The density and volume per atom of crystals of three elements, calculated

This table holds density and volume per atom of 15 crystals of three elements, all worked out by calculation in VASP with rev-vdW-DF2.

| crystal | structure | density (g/cm³) | volume per atom (Å³) |
|---|---|---|---|
| Pb2Bi2Te5 | P-3m1 | 7.694 | 35.3 |
| In2GeTe4 | R3m | 6.436 | 30.0 |
| Sn2TeSe | Amm2 | 6.253 | 29.5 |
| Sn5Te4Se6 | P3m1 | 6.170 | 28.3 |
| CdPbSe2 | Pmn2_1 | 7.225 | 27.4 |
| GaInS2 | C2/m | 4.268 | 24.2 |
| BeBrCl | Ima2 | 2.862 | 24.1 |
| ZrSn2S6 | P-3m1 | 4.219 | 22.8 |
| Cu2WS4 | I-42m | 4.930 | 21.1 |
| NbWS4 | P-6m2 | 6.035 | 18.6 |
| Sc4GeC2 | R3m | 3.541 | 18.5 |
| GeSnC2 | P-6m2 | 5.147 | 17.4 |
| GeSnO2 | Cm | 5.599 | 16.6 |
| PbTiO3 | R3m | 8.073 | 12.5 |
| TaVN2 | P-6 | 10.472 | 10.3 |

No clear pattern links the volume per atom to the density among these crystals. In g/cm³, the density is 1.6605 times the mean atomic mass in u divided by the volume per atom in Å³. The lowest density is that of BeBrCl, 2.862 g/cm³. The highest is that of TaVN2, 10.472 g/cm³. Taking the 3 crystals that contain lead, the density averages 7.664 g/cm³, against 5.494 g/cm³ for the remainder.